Band gap and effective electron mass of crystals that contain scandium

Below are the band gap and effective electron mass of 7 crystals that contain scandium. None of these numbers are measured. They come from PBEsol calculations done in Quantum ESPRESSO 7.5. The mean atomic mass in the table is not a calculated result. It follows directly from the formula. Some of these crystals exist only on paper, and calculations like these do not show whether all of them can be made.

```
crystal,structure,mean atomic mass (u),band gap (eV),electron mass (mₑ)
ScAl3N4,Cm,22.7,3.613,0.3
Na3ScF6,Fm-3m,22.8,5.661,0.6
ScAl2InN4,R3m,33.7,1.542,0.6
Sc3InN4,Pmm2,38.2,1.361,0.8
ScAlAsN,P3m1,40.2,0.773,0.8
ScAlIn2N4,Cmmm,44.7,1.056,0.2
Y4Sc2GaInN8,Cm,46.4,0.721,0.3
```

Looking at the band gap, the range runs from 0.721 eV for Y4Sc2GaInN8 up to 5.661 eV for Na3ScF6. On the whole, the mean atomic mass goes down as the band gap goes up: where the band gap is larger, the mean atomic mass is usually lower. Na3ScF6 goes against this. Its band gap is larger than that of ScAl3N4 (5.661 eV against 3.613 eV), yet its mean atomic mass is higher (22.8 u against 22.7 u). Averaged over the 4 entries that contain indium, the band gap is 1.170 eV, compared with 3.349 eV for the remaining ones.